**On the lattice parameter a and density of crystals with the zinc-blende structure**

The 10 crystals with the zinc-blende structure in the following table are characterised by their lattice parameter a and density, each value being the result of a calculation with vdW-DF in VASP 6.6.1.

```
crystal	a (Å)	density (g/cm³)
BN	3.65	3.40
SiC	4.41	3.11
HgS	6.13	6.73
BeTe	5.74	4.79
BAs	4.87	4.92
GaSb	6.32	5.03
HgTe	6.80	6.94
GaAs	5.84	4.81
GaP	5.58	3.85
GaF	5.77	3.06
```

A tendency can be seen between the two properties, in that a higher density usually comes with a larger lattice parameter a. The tendency does not hold everywhere. Compared with GaF, BAs has the higher density (4.92 g/cm³ against 3.06 g/cm³) but a lattice parameter a that is smaller, 4.87 Å against 5.77 Å. The density increases throughout the series GaP 3.85 g/cm³, GaAs 4.81 g/cm³, GaSb 5.03 g/cm³, in which one element descends its group of the periodic table.